Calculated values of the density, volume per atom and formation energy are given below for 8 crystals of space group P2_1/m. They were obtained with r2SCAN, using VASP. No calculation enters the mean atomic mass, which is fixed by the formula of each crystal.

| crystal | mean atomic mass (u) | density (g/cm³) | volume per atom (Å³) | formation energy (eV/atom) |
|---|---|---|---|---|
| Zr2TaNbN4 | 64 | 9.41 | 11.31 | -1.5995 |
| TiIrSi2 | 74 | 8.69 | 14.16 | -0.6324 |
| CoNiB2 | 35 | 7.45 | 7.76 | -0.2752 |
| NbBiTe4 | 135 | 7.15 | 31.43 | -0.2092 |
| Nb2Se3 | 85 | 6.81 | 20.60 | -1.0012 |
| Ag3PbP7 | 68 | 5.40 | 20.92 | -0.0570 |
| TiNbSi4 | 42 | 4.81 | 14.56 | -0.4682 |
| TiVSi4 | 35 | 4.33 | 13.51 | -0.3944 |

Crystals with a larger volume per atom tend to have a higher mean atomic mass as well. The tendency does not hold for Ag3PbP7 and TiIrSi2. Here Ag3PbP7 has the larger volume per atom (20.92 Å³, against 14.16 Å³ for TiIrSi2), but its mean atomic mass, 68 u, is lower than the 74 u found for TiIrSi2. Among the crystals listed, NbBiTe4 has the largest volume per atom, at 31.43 Å³, whereas the smallest volume per atom, 7.76 Å³, belongs to CoNiB2.